Listed are 8 crystals that contain germanium with their mean nearest-neighbour distance, Fermi velocity and formation energy, as calculated by PBE in GPAW. Mean atomic masses were determined from the formulae and are not outputs of the calculations.

| crystal | structure | mean nearest-neighbour distance (Å) | mean Fermi velocity (×10⁵ m/s) | mean atomic mass (u) | formation energy (eV/atom) |
|---|---|---|---|---|---|
| TiGe | NiAs type | 2.6294 | 3.3 | 60.2 | -0.4173 |
| SrGeSn | P-6m2 | 3.0413 | 7.4 | 93.0 | -0.4081 |
| TiNbGe2 | Pmm2 | 2.7428 | 5.2 | 71.5 | -0.3524 |
| TiNbGe2 | R-3m | 2.6001 | 3.3 | 71.5 | -0.3075 |
| Mg2CuGe | F-43m | 2.8409 | 9.1 | 46.2 | 0.0667 |
| Ge3Pb | P3m1 | 2.5758 | 4.1 | 106.3 | 0.1962 |
| ZrSiGe2 | P-4m2 | 2.5043 | 2.9 | 66.1 | 0.3271 |
| HfGeSnC | R3m | 2.2778 | 4.1 | 95.5 | 0.4430 |

- A higher formation energy mostly goes with a smaller mean nearest-neighbour distance.
- An exception is seen for Mg2CuGe and TiGe: Mg2CuGe has the higher formation energy of the two (0.0667 eV/atom against -0.4173 eV/atom), yet its mean nearest-neighbour distance is larger (2.8409 Å against 2.6294 Å).
- For SrGeSn, a mean nearest-neighbour distance of 3.0413 Å is obtained, the largest in the table. The smallest, 2.2778 Å, is obtained for HfGeSnC.